Crystals that contain sulfur: elastic constant C13 and transverse speed of sound

Each of the 8 crystals that contain sulfur in this table has its elastic constant C13 and transverse speed of sound given, calculated with PBE in VASP.

```
crystal            C13 (GPa)  transverse speed of sound (km/s)
Hg4SeS3 (P3m1)            32                               1.4
MgCd2Se2S (P-3m1)         42                               2.4
Zn4TeSeS2 (P-4m2)         46                               2.4
ZnCd2SeS2 (P3m1)          36                               2.0
Zn2HgTe2S (P3m1)          28                               1.7
Cd2HgTe2S (P3m1)          26                               1.5
HfS (WC type)            110                               3.1
MgZn2Se2S (P-3m1)         41                               2.7
```

Crystals with a higher transverse speed of sound mostly have a higher elastic constant C13 too. Zn4TeSeS2 and MgZn2Se2S are one counterexample. The transverse speed of sound of MgZn2Se2S (2.7 km/s) is higher than that of Zn4TeSeS2 (2.4 km/s), but the elastic constant C13 of MgZn2Se2S (41 GPa) is lower than that of Zn4TeSeS2 (46 GPa).